**Calculated electron affinity and ionisation energy of films that contain oxygen**

The electron affinity and ionisation energy shown here for 17 films that contain oxygen are calculated values. GPAW was used, with HSE06@PBE as the method. The crystal structures had been relaxed with PBEsol before these calculations.

```
crystal	crystal structure	film	electron affinity (eV)	ionisation energy (eV)
Li2O(111)	antifluorite	13.2 Å	0.9	5.213
CaO(001)	rock salt	11.9 Å	1.0	5.324
SrO(001)	rock salt	10.3 Å	1.0	4.822
La2O3(11-20)	P-3m1	3.9 Å	1.1	5.125
NaClO3(001)	P2_1/m	12.4 Å	1.1	7.838
ZrSiO4(101)	I4_1/a	12.9 Å	1.5	7.168
LiLa2TaO6(010)	P2_1/c	8.6 Å	1.6	6.562
KIO3(010)	P2_1/m	12.7 Å	2.4	7.039
HfGeO4(101)	I4_1/a	8.8 Å	2.4	7.532
MgO(110)	rock salt	6.0 Å	2.4	6.053
TaAlO4(010)	Pbcn	16.9 Å	3.1	8.357
LiGaO2(001)	P4_12_12	4.8 Å	3.2	7.399
Li3SbO4(100)	I4/mmm	10.4 Å	3.7	7.146
AlGaO3(001)	C2/m	16.7 Å	4.3	8.006
GeO2(001)	Pbcn	4.8 Å	4.3	9.624
GaInO3(10-10)	P6_3/mmc	5.8 Å	4.7	7.611
In2O3(0001)	R-3c	7.2 Å	4.9	7.902
```

In general, the electron affinity is larger where the ionisation energy is higher. NaClO3(001) and Li3SbO4(100) go against this. Although the ionisation energy of NaClO3(001) (7.838 eV) is higher than that of Li3SbO4(100) (7.146 eV), a smaller electron affinity is obtained for NaClO3(001): 1.1 eV against 3.7 eV. The largest electron affinity in the table is found for In2O3(0001) (4.9 eV), the smallest for Li2O(111) (0.9 eV).